### Poisson's ratio, volume per atom and shear modulus, computed for crystals of space group P-4m2 that contain nitrogen

Calculations with LDA in CP2K gave the Poisson's ratio, volume per atom and shear modulus of 9 crystals of space group P-4m2 that contain nitrogen shown in the table.

| crystal | Poisson's ratio | volume per atom (Å³) | shear modulus (GPa) |
|---|---|---|---|
| B2AsN | 0.1573 | 9.2 | 190 |
| InBN2 | 0.2751 | 9.8 | 121 |
| Al3BP2N2 | 0.2324 | 12.5 | 100 |
| Ga2PN | 0.2674 | 15.1 | 71 |
| Al2PN | 0.2763 | 14.3 | 68 |
| ScAlN2 | 0.3451 | 12.0 | 61 |
| ScInN2 | 0.3628 | 14.5 | 45 |
| In2PN | 0.3296 | 19.7 | 37 |
| KYMgN2 | 0.3121 | 20.6 | 19 |

Poisson's ratio ranges from 0.1573 for B2AsN to 0.3628 for ScInN2. Crystals with a higher Poisson's ratio tend to have a lower shear modulus. One exception: Poisson's ratio is 0.3451 for ScAlN2 and 0.3121 for KYMgN2, while shear modulus is 61 GPa for ScAlN2 and 19 GPa for KYMgN2, so the shear modulus of ScAlN2 is higher despite its higher Poisson's ratio. Crystals that contain boron (3 entries) have a mean Poisson's ratio of 0.2216, the others one of 0.3155. For Al2PN 0.2763, Ga2PN 0.2674, In2PN 0.3296, where only one element changes down its group, Poisson's ratio does not move in one direction throughout.